# Density, formation energy and volume per atom for a set of crystals of space group R-3

For 12 crystals of space group R-3, the density, formation energy and volume per atom below were computed with MACE-MPA-0 using MACE 0.3.16. Mean atomic mass comes from the formula, not from the calculations.

```
crystal    density (g/cm³)  formation energy (eV/atom)  volume per atom (Å³)  mean atomic mass (u)
La2PtSiO6             7.83                       -2.57                 12.65                 59.70
Ir3Se8                9.04                       -0.31                 20.18                109.86
SrSnB2O6              4.36                       -2.58                 12.35                 32.39
Pd2Te3                7.95                       -0.36                 24.89                119.13
Zr8O13                5.09                       -3.13                 14.56                 44.66
ZrTiZn2O6             5.31                       -2.57                 11.44                 36.58
YScB2O6               3.73                       -3.22                 11.20                 25.15
AlIn3O6               6.44                       -2.02                 12.06                 46.74
TiSn3O8               6.66                       -2.04                 11.05                 44.33
AlGaS3                3.51                       -0.74                 18.26                 38.58
KBiO3                 5.44                       -1.35                 18.08                 59.21
PdPt3Sb8              9.81                       -0.44                 23.51                138.81
```

At the extremes of formation energy stand Ir3Se8 with -0.31 eV/atom and YScB2O6 with -3.22 eV/atom. In most pairs of crystals, the one with the higher mean atomic mass also has the higher formation energy. Compare La2PtSiO6 and AlGaS3: the mean atomic mass is 59.70 u against 38.58 u, so higher for La2PtSiO6, but the formation energy of La2PtSiO6, -2.57 eV/atom, is lower than the -0.74 eV/atom of AlGaS3. With mean atomic mass 59.70 u for La2PtSiO6 and 59.21 u for KBiO3, the two are close, yet their formation energies differ clearly: -2.57 eV/atom against -1.35 eV/atom.